## A comparison of distance to the site's neighbours and change in volume per atom for point defects in crystals that contain titanium

In the following table I have gathered the distance to the site's neighbours and change in volume per atom of 14 point defects in crystals that contain titanium, which were obtained from revTPSS calculations carried out in VASP 6.6.1.

```
crystal,crystal structure,defect,mean distance to neighbours (Å),change in volume (%)
TiSiC2,P3m1,"25% V, +2% biaxial strain in the (0001) plane",1.95,-0.25
Ti2Si3C5,R3m,16.7% In,2.22,1.47
TiO2,Pnma,25% Sb,2.05,5.79
TiN,rock salt,12.5% Nb,2.18,1.99
Ti4Ni4Si3Ge,Pm,25% Sc,2.76,3.17
Ti3InC,Pm-3m,16.7% Ta,2.16,1.03
ZrHfTi2O8,Imm2,"Bi-doped, cell of 36 atoms",2.21,3.31
Cs2TiF6,P-3m1,8.33% O,1.94,0.97
TiWN,Cm,16.7% Zr,2.18,2.32
ZrTi4N5,Immm,25% Bi,2.39,13.90
Ti2TaSi3C6,P3m1,"Bi-doped, cell of 36 atoms",2.32,2.28
TiRu,CsCl type,25% Zn,2.63,-2.56
SrTiO3,P4/mmm,"16.7% N, +1% biaxial strain in the (001) plane",2.01,1.56
TiTaAl4,Amm2,"Sn-doped, cell of 36 atoms",2.89,1.15
```

In this table, the distance to the site's neighbours and the change in volume per atom do not seem to be related in any clear way. The 3 crystals that contain nitrogen have a mean change in volume per atom of 6.07 %, compared with 1.63 % for the rest.